# The minimum direct gaps of crystals that contain sulfur

Calculations with HSE06, carried out in VASP 6.6.1, provide the minimum direct gaps of the 10 crystals that contain sulfur listed in the table below. Prior to these calculations, the crystal structures were relaxed with PBEsol. Whereas the other quantities were calculated, the mean atomic mass is fixed by the chemical formula.

```
crystal   structure  mean atomic mass (u)  minimum direct gap (eV)
LiNbS2     P6_3/mmc                  41.0                    2.242
Ba2SnS3       P-3m1                  81.6                    2.351
NaScS2         R-3m                  33.0                    3.712
Au2GeS3          Cc                  93.8                    0.848
Li3TaS4       P-43m                  41.3                    4.504
BeCdSeS         R3m                  58.1                    2.114
TiP2S6         Fdd2                  33.6                    2.458
ReTeS         F-43m                 115.3                    1.156
MgCdHgS3       P3m1                  72.2                    1.776
Al2S3          R-3c                  30.0                    3.723
```

Of the crystals in the table, Li3TaS4 has the largest minimum direct gap (4.504 eV) and Au2GeS3 the smallest (0.848 eV). The mean atomic mass and the minimum direct gap tend to move in opposite directions: crystals with a higher mean atomic mass mostly show a smaller minimum direct gap. Compared with BeCdSeS, Ba2SnS3 has the higher mean atomic mass (81.6 u against 58.1 u) and nevertheless the larger minimum direct gap (2.351 eV against 2.114 eV), contrary to the tendency. Another case of this kind concerns Li3TaS4 and NaScS2. Of the two, Li3TaS4 has the higher mean atomic mass, 41.3 u as opposed to 33.0 u, whereas its minimum direct gap is larger: 4.504 eV against 3.712 eV for NaScS2. With values of 41.0 u and 41.3 u, LiNbS2 and Li3TaS4 are nearly alike in mean atomic mass, whereas their minimum direct gap of 2.242 eV and 4.504 eV sets them clearly apart.